The volume per atom, basal-plane Drude plasma energy and product of resistivity and mean free path of crystals of space group P4/nmm

Here are 16 crystals of space group P4/nmm with their volume per atom, basal-plane Drude plasma energy and product of resistivity and mean free path. Every value comes from a PBEsol calculation run in the unnamed plane-wave code.

| crystal | volume per atom (Å³) | basal-plane Drude plasma energy (eV) | resistivity × mean free path (×10⁻¹⁶ Ω m²) |
|---|---|---|---|
| NaAlGe | 21.07 | 2.3 | 65.506 |
| NaSiSn | 26.12 | 6.4 | 19.758 |
| ZrGeSb | 20.57 | 5.1 | 18.348 |
| TiGeSb | 18.33 | 4.6 | 16.722 |
| HfTaSi | 17.40 | 4.8 | 16.571 |
| CaGaO | 16.07 | 7.3 | 15.661 |
| ZnInSb | 24.02 | 6.5 | 14.440 |
| AlCu | 13.26 | 7.6 | 10.572 |
| VPdSi | 14.07 | 4.7 | 10.090 |
| ZrRuN | 13.65 | 5.5 | 9.887 |
| Nb2Pd | 16.59 | 5.3 | 9.784 |
| TiPdSi | 15.19 | 5.8 | 9.379 |
| ZrTiN | 13.56 | 4.8 | 8.896 |
| TiNbCu | 15.06 | 5.7 | 7.964 |
| PtRu | 14.17 | 8.2 | 5.527 |
| IrRu | 13.70 | 9.8 | 4.183 |

No crystal in the table exceeds the volume per atom of NaSiSn, at 26.12 Å³, and none falls below that of AlCu, at 13.26 Å³. Here volume per atom and product of resistivity and mean free path go hand in hand. Where the volume per atom is larger, the product of resistivity and mean free path is usually larger too.

Not every crystal fits. TiNbCu has a volume per atom of 15.06 Å³ and AlCu one of 13.26 Å³, so the volume per atom of TiNbCu is larger. Yet the product of resistivity and mean free path of TiNbCu is smaller: 7.964 ×10⁻¹⁶ Ω m² against 10.572 ×10⁻¹⁶ Ω m². On average, the volume per atom is 20.97 Å³ for the 3 crystals that contain antimony and 16.15 Å³ for the others.